Crystals of space group Cm: computed band gaps

For 8 crystals of space group Cm, band gaps were calculated with PBEsol+D3(BJ) in GPAW 26.7.0. The table sums up what came out. The geometries were taken as relaxed with PBEsol, a different method from the one used for these results. Unlike the other columns, mean atomic mass follows from the chemical formula alone. Whether all of these crystals can be made is not something these calculations reveal, and some of them have only been described on paper.

| crystal | mean atomic mass (u) | band gap (eV) |
|---|---|---|
| Al3Ga2InSb6 | 88.81 | 0.573 |
| Al3Ga2InN6 | 34.94 | 1.908 |
| Al3Ga2InP6 | 43.42 | 1.387 |
| Ga4Sb3P | 84.39 | 0.000 |
| AlIn3Sb2P2 | 84.61 | 0.000 |
| MgZn2CdO4 | 41.43 | 0.724 |
| GaInO3 | 46.51 | 1.405 |
| Al3Ga2InAs6 | 65.40 | 0.896 |

The series Al3Ga2InN6 1.908 eV, Al3Ga2InP6 1.387 eV, Al3Ga2InAs6 0.896 eV, Al3Ga2InSb6 0.573 eV swaps one element for the next one down its group, and the band gap goes down each time. Sorting by mean atomic mass mostly sorts by band gap in reverse: crystals with a higher mean atomic mass generally show a smaller band gap. The trend breaks for GaInO3 and MgZn2CdO4. With 46.51 u against 41.43 u, the mean atomic mass of GaInO3 is higher, while its band gap of 1.405 eV is larger than the 0.724 eV of MgZn2CdO4. Averaged over the 3 crystals that contain antimony, the band gap is 0.191 eV. The others average 1.264 eV.